For 13 crystals that contain germanium, the mean nearest-neighbour distance, minimum direct gap and density were computed at the optB86b-vdW level with VASP. The table gives the results. The mean atomic mass listed here is derived from the formula rather than calculated.

\begin{tabular}{lrrrrr}
\hline
crystal & structure & mean nearest-neighbour distance (Å) & minimum direct gap (eV) & mean atomic mass (u) & density (g/cm³) \\
\hline
MgGeP2 & P-4m2 & 2.416 & 0.2 & 39.72 & 2.95 \\
Si2Ge & C2/m & 2.378 & 1.1 & 42.93 & 3.34 \\
SiGe & Pm & 2.403 & 0.3 & 50.36 & 3.82 \\
GeSnP2 & R3m & 2.420 & 0.9 & 63.32 & 3.87 \\
GeC & P6\_3/mmc & 1.864 & 1.3 & 42.32 & 3.92 \\
SiGe2 & I4\_1/amd & 2.431 & 0.5 & 57.78 & 4.26 \\
SiGe2 & P-3m1 & 2.413 & 0.6 & 57.78 & 4.34 \\
SiGe3 & R3m & 2.426 & 0.3 & 61.49 & 4.56 \\
Zr2SiGeO8 & Cmm2 & 1.887 & 2.5 & 34.26 & 5.27 \\
ZrGeO4 & P-4m2 & 1.959 & 1.0 & 37.98 & 5.87 \\
ZrGeO4 & R-3m & 2.127 & 2.1 & 37.98 & 6.18 \\
HgGeS & P3m1 & 2.791 & 1.4 & 101.76 & 6.64 \\
Hf2SiGeO8 & Cmm2 & 1.884 & 2.6 & 48.81 & 7.63 \\
\hline
\end{tabular}

In most pairs of crystals, the one with the larger minimum direct gap also has the higher density. An exception appears between Si2Ge (minimum direct gap 1.1 eV, density 3.34 g/cm³) and SiGe3 (minimum direct gap 0.3 eV, density 4.56 g/cm³). The minimum direct gap is larger for Si2Ge, but its density is lower.